### Calculated substitution energy and maximum gap near the Fermi level of tellurium-doped crystals

Listed below are 14 tellurium-doped crystals with their substitution energy and maximum gap near the Fermi level. These are calculated values, obtained with PBEsol in Quantum ESPRESSO.

| crystal | crystal structure | defect | substitution energy (eV) | max. gap near the Fermi level (eV) |
|---|---|---|---|---|
| KCl | rock salt | Te-doped, cell of 32 atoms | 4.04 | 3.5 |
| Li3ClO | Pm-3m | Te-doped, cell of 40 atoms | 3.84 | 3.8 |
| CsRbCl2 | P4/mmm | Te-doped, cell of 32 atoms | 3.74 | 3.2 |
| Mg4AsCl5 | P-62m | Te-doped, cell of 30 atoms | 3.15 | 1.7 |
| Ca6As2Br3Cl3 | P-4m2 | Te-doped, cell of 28 atoms | 2.84 | 1.4 |
| Cs2IF | P4/mbm | Te-doped, cell of 32 atoms | 2.40 | 2.0 |
| MgIBr | – | Te-doped, sheet, cell of 36 atoms | 2.37 | 2.9 |
| AgI | wurtzite | Te-doped, cell of 36 atoms | 1.42 | 1.1 |
| CsICl2 | R-3m | Te-doped, cell of 32 atoms | 1.26 | 1.3 |
| PtSnS | P2_13 | Te-doped, cell of 24 atoms | 0.97 | 0.5 |
| AlGaSbAs | R3m | Te-doped, cell of 28 atoms | 0.80 | 0.4 |
| VCu3Se4 | P-43m | Te-doped, cell of 32 atoms | 0.61 | 0.8 |
| Al3Ga3Sb2P4 | Pmm2 | Te-doped, cell of 24 atoms | 0.40 | 0.6 |
| CaMg2Bi2 | P-3m1 | Te-doped, cell of 30 atoms | -0.28 | 0.4 |

There is a general tendency for the maximum gap near the Fermi level to be larger where the substitution energy is higher. For Te-doped Mg4AsCl5 and Te-doped MgIBr the tendency is reversed. The substitution energy is 3.15 eV for Te-doped Mg4AsCl5 and 2.37 eV for Te-doped MgIBr, while the maximum gap near the Fermi level is 1.7 eV and 2.9 eV, so that the maximum gap near the Fermi level of Te-doped Mg4AsCl5 is smaller despite its higher substitution energy. Of the crystals in the table, 6 contain chlorine. Their mean substitution energy is 3.15 eV, while that of the others is 1.09 eV. In the table, Te-doped KCl has the highest substitution energy and Te-doped CaMg2Bi2 the lowest substitution energy, with values of 4.04 eV and -0.28 eV respectively. All defects considered here are neutral. Their energies are given for atoms exchanged with the pure elements.